The table below gives the formation energy and mean nearest-neighbour distance of 10 crystals that contain aluminium, all calculated with PW91 in VASP 6.6.1.

```
crystal     structure  formation energy (eV/atom)  mean nearest-neighbour distance (Å)
ScAlO3           R-3c                      -3.281                                 1.93
SrAl2B2O7         R32                      -2.962                                 1.56
TaAlO4          P-4m2                      -2.821                                 1.92
AlGa2InO6          R3                      -2.102                                 1.95
NaAlPt3        P6/mmm                      -0.606                                 2.63
AlIr2Si2        P-3m1                      -0.599                                 2.43
AlGa3SbAs3       Pmm2                      -0.326                                 2.51
AlGaSbAs         P3m1                      -0.245                                 2.55
AlCo2Mo        P4/mmm                      -0.158                                 2.55
TiAl            P-3m1                      -0.156                                 2.79
```

The formation energy is highest for TiAl, at -0.156 eV/atom, and lowest for ScAlO3, at -3.281 eV/atom. Broadly, the higher the formation energy, the larger the mean nearest-neighbour distance, though the rule is not strict. AlGa3SbAs3 goes against this: its formation energy is higher than that of NaAlPt3 (-0.326 eV/atom against -0.606 eV/atom), yet its mean nearest-neighbour distance is smaller (2.51 Å against 2.63 Å). Averaged over the 4 crystals that contain oxygen, the formation energy is -2.792 eV/atom. For the others it is -0.348 eV/atom.